## Poisson's ratio and volume per atom of crystals that contain antimony

The Poisson's ratio and volume per atom given here for 14 crystals that contain antimony are results of PBEsol calculations run in VASP.

| crystal | structure | Poisson's ratio | volume per atom (Å³) |
|---|---|---|---|
| NiSb2O6 | P-31m | 0.298 | 11.32 |
| MnCo2Sb | Heusler | 0.316 | 13.03 |
| B3Sb2As | Imm2 | 0.173 | 16.42 |
| GaB3SbAs3 | Pmm2 | 0.197 | 16.76 |
| ZrRuSb | half-Heusler | 0.352 | 20.55 |
| AuPdSnSb | P3m1 | 0.371 | 21.30 |
| Ga4SbAs2P | R3m | 0.263 | 23.43 |
| Al7Sb2As2P3 | R3m | 0.273 | 23.51 |
| Ga2InSbAs2 | I-4m2 | 0.265 | 26.47 |
| Ba2Mg4SbAs3 | Cm | 0.218 | 27.71 |
| KNa2Sb | Heusler | 0.225 | 28.38 |
| AlHgSbSe | R3m | 0.313 | 28.97 |
| NaSrSb | P-62m | 0.205 | 31.06 |
| Bi3Sb5 | R3m | 0.254 | 31.81 |

Within this table, the Poisson's ratio cannot be read from the volume per atom. For the 6 crystals that contain arsenic, the mean Poisson's ratio is 0.232, against 0.292 for the rest. The values of Poisson's ratio span from 0.371 for AuPdSnSb down to 0.173 for B3Sb2As.